Calculations with PBEsol in the unnamed code were made for 10 crystals that contain selenium, and the Young's modulus, Fermi velocity and transverse speed of sound obtained from them are listed below.

\begin{tabular}{lrrrr}
\hline
crystal & structure & Young's modulus (GPa) & mean Fermi velocity (×10⁵ m/s) & transverse speed of sound (km/s) \\
\hline
RbCeSeO & Pmm2 & 28.3 & 0.4 & 1.6 \\
CuSe & zinc blende & 30.6 & 5.5 & 1.3 \\
PdSe & P4\_2/mmc & 34.2 & 2.4 & 1.3 \\
InAgSe2 & R-3m & 52.4 & 4.7 & 1.6 \\
Cd2TeSe & R-3m & 66.7 & 4.9 & 1.9 \\
CdPbSe2 & P4/mmm & 70.6 & 6.5 & 1.9 \\
CuGeAsSe & R3m & 74.7 & 4.4 & 2.2 \\
CdPbSeS & P4/mmm & 75.0 & 6.7 & 2.0 \\
ZnPbSeS & P4/mmm & 76.3 & 7.7 & 2.0 \\
ScSe & rock salt & 112.8 & 6.7 & 2.9 \\
\hline
\end{tabular}

The Fermi velocity ranged from 0.4 ×10⁵ m/s for RbCeSeO to 7.7 ×10⁵ m/s for ZnPbSeS. As a tendency, the Fermi velocity increased along with the Young's modulus across the table. This did not hold for CuGeAsSe and CuSe. The Young's modulus of CuGeAsSe was higher (74.7 GPa against 30.6 GPa), while its Fermi velocity was lower (4.4 ×10⁵ m/s against 5.5 ×10⁵ m/s). The 3 crystals that contain lead had a mean Fermi velocity of 7.0 ×10⁵ m/s, the others one of 4.1 ×10⁵ m/s.